Crystals of space group Fm-3m that contain bromine and their calculated lattice parameter a, density and formation energy

For 12 crystals of space group Fm-3m that contain bromine, the lattice parameter a, density and formation energy given below were obtained from PET-MAD-S 1.6 calculations performed with UPET 0.3.1.

| crystal | a (Å) | density (g/cm³) | formation energy (eV/atom) |
|---|---|---|---|
| Cs2TeBrF6 | 10.01 | 3.893 | −2.25 |
| K2PbBrF6 | 9.68 | 3.510 | −2.09 |
| Cs2SeBrF6 | 9.67 | 3.953 | −2.07 |
| Cs2SBrF6 | 9.56 | 3.736 | −2.01 |
| Cs2SnPbBr6 | 11.75 | 4.387 | −1.54 |
| K2SnBr6 | 10.60 | 3.775 | −1.48 |
| Na2YAuBr6 | 11.14 | 3.894 | −1.45 |
| Rb2InAgBr6 | 10.97 | 4.398 | −1.44 |
| Cs2AgBiBr6 | 11.33 | 4.845 | −1.42 |
| Cs2SeBr6 | 10.88 | 4.248 | −1.23 |
| K2SeBr6 | 10.50 | 3.657 | −1.14 |
| K2AgWBr6 | 10.75 | 4.542 | −0.98 |

In general, a higher density is accompanied by a larger lattice parameter a. An exception is Cs2SeBrF6: its density (3.953 g/cm³) is higher than that of K2SnBr6 (3.775 g/cm³), yet its lattice parameter a (9.67 Å) is smaller than that of K2SnBr6 (10.60 Å).

The trend is also broken by K2AgWBr6 relative to Na2YAuBr6: despite a higher density (4.542 g/cm³ versus 3.894 g/cm³), K2AgWBr6 shows a lattice parameter a of 10.75 Å, which is smaller than the 11.14 Å of Na2YAuBr6. The lattice parameter a ranges from 9.56 Å for Cs2SBrF6 to 11.75 Å for Cs2SnPbBr6.